## Basal-plane product of resistivity and mean free path and lattice parameter c of crystals of space group R-3m that contain silicon

This table covers 10 crystals of space group R-3m that contain silicon. For each one it gives the basal-plane product of resistivity and mean free path and lattice parameter c. We calculated these with PBEsol, using VASP 6.6.1.

| crystal | basal-plane product of resistivity and mean free path (×10⁻¹⁶ Ω m²) | c (Å) |
|---|---|---|
| ZrMoSi2 | 11.14 | 17.5639 |
| TiTaSi2 | 11.26 | 17.7020 |
| HfNbSi2 | 11.91 | 18.3101 |
| TiVSi2 | 12.15 | 17.4863 |
| TiNbSi2 | 12.45 | 17.7184 |
| ZrTaSi2 | 12.64 | 18.0450 |
| TaNiSi4 | 12.84 | 22.5938 |
| ZrNbSi2 | 13.21 | 18.2425 |
| TiNiSi4 | 25.27 | 22.6459 |
| ZrNiSi4 | 36.45 | 23.7290 |

In most cases, a larger lattice parameter c goes with a larger basal-plane product of resistivity and mean free path. There may be exceptions. TiTaSi2 does not fit the trend when compared with TiVSi2. It has the larger lattice parameter c of the two (17.7020 Å and 17.4863 Å). However, its basal-plane product of resistivity and mean free path is smaller (11.26 ×10⁻¹⁶ Ω m² and 12.15 ×10⁻¹⁶ Ω m²).